The table below lists Young's modulus, formation energy and transverse speed of sound for 7 crystals that contain hafnium, calculated with PET-OMat-S in UPET 0.3.1. These calculations do not show whether all of these crystals can be made. Some exist only on paper.

| crystal | Young's modulus (GPa) | formation energy (eV/atom) | transverse speed of sound (km/s) |
|---|---|---|---|
| HfW2N3 (P2/m) | 188.37 | -0.48 | 2.117 |
| HfNbAlC (P-3m1) | 245.06 | -0.63 | 3.510 |
| ZrHfAl2Pd2 (P-62m) | 126.74 | -0.76 | 2.379 |
| Zr7HfC8 (C2/m) | 379.95 | -0.93 | 4.634 |
| HfVCN (P4/mmm) | 429.81 | -0.96 | 4.236 |
| ZrHfCN (P4/mmm) | 404.40 | -1.43 | 4.086 |
| HfTi5Cr2N8 (I4/mmm) | 342.02 | -1.44 | 4.476 |

Values of transverse speed of sound range from 2.117 km/s for HfW2N3 to 4.634 km/s for Zr7HfC8. Transverse speed of sound and formation energy tend to move in opposite directions: where transverse speed of sound is higher, formation energy is usually lower. The tendency does not hold for Zr7HfC8 and ZrHfCN. With transverse speed of sound values of 4.634 km/s and 4.086 km/s, the formation energy of Zr7HfC8 is higher: -0.93 eV/atom against -1.43 eV/atom. The 4 entries that contain carbon have an average transverse speed of sound of 4.117 km/s, compared with 2.991 km/s for all other entries.